**Table of band gap, effective electron mass and density for crystals of space group Amm2 that contain iodine**

We calculated the band gap, effective electron mass and density of 7 crystals of space group Amm2 that contain iodine with r2SCAN, using the unnamed plane-wave code. The table collects the results. The mean atomic mass is read off the formula. It is not an output of the calculations.

```
crystal      band gap (eV)  electron mass (mₑ)  mean atomic mass (u)  density (g/cm³)
PbP2H5CI3              1.1                 0.3                    56             3.63
SnH5CI3N2              1.0                 0.3                    45             3.45
SnAs2H5CI3             1.0                 0.5                    56             3.30
SnP2H5CI3              1.3                 0.3                    48             3.06
GeP2H5CI3              1.1                 0.4                    44             2.85
K4Na4I3ClO2            1.9                 0.4                    50             2.77
K4Na4ICl3O2            1.8                 0.4                    37             2.22
```

- The band gap does not change monotonically down the group: GeP2H5CI3 1.1 eV, SnP2H5CI3 1.3 eV, PbP2H5CI3 1.1 eV.
- Crystals with a higher density mostly have a smaller band gap.
- SnAs2H5CI3 and PbP2H5CI3 are one counterexample. The density of PbP2H5CI3 (3.63 g/cm³) is higher than that of SnAs2H5CI3 (3.30 g/cm³), but the band gap of PbP2H5CI3 (1.1 eV) is larger than that of SnAs2H5CI3 (1.0 eV).
- Of the crystals here, 3 contain tin. The band gap averages 1.1 eV among them and 1.5 eV among the rest.